## Crystals of space group P3m1 that contain carbon and their mean nearest-neighbour distance and density

The mean nearest-neighbour distance and density given here for 13 crystals of space group P3m1 that contain carbon are calculated values, obtained with PBE in the unnamed code. The mean atomic mass is not a result of the calculations but follows from the chemical formula.

| crystal | mean nearest-neighbour distance (Å) | density (g/cm³) | mean atomic mass (u) |
|---|---|---|---|
| Nb3VC2 | 2.15 | 7.30 | 58.95 |
| Zr2Si4Ge5C | 2.35 | 4.93 | 55.83 |
| Ta2WSi3C6 | 1.97 | 7.97 | 58.51 |
| ZrSnC2 | 2.20 | 5.88 | 58.49 |
| SiGeSn2C4 | 2.01 | 5.79 | 48.27 |
| TaNbC | 2.19 | 11.25 | 95.29 |
| NbSi5C6 | 1.92 | 3.80 | 25.45 |
| ZrSi3C4 | 1.94 | 3.90 | 27.94 |
| Si4PbC5 | 1.92 | 5.28 | 37.96 |
| TaV2MoCN3 | 2.12 | 9.22 | 54.10 |
| Hf2Si3C5 | 1.97 | 6.56 | 50.13 |
| Si4GeSnC2 | 2.09 | 3.96 | 40.96 |
| Si4SnC3 | 1.97 | 4.10 | 33.39 |

A general tendency is observed for the mean atomic mass and the mean nearest-neighbour distance to rise together. An exception is formed by Nb3VC2 and Zr2Si4Ge5C: Nb3VC2 has the higher mean atomic mass (58.95 u against 55.83 u), yet its mean nearest-neighbour distance is smaller (2.15 Å against 2.35 Å).

The volumes given by PBE tend to exceed measured values slightly. As a result, densities come out slightly too low.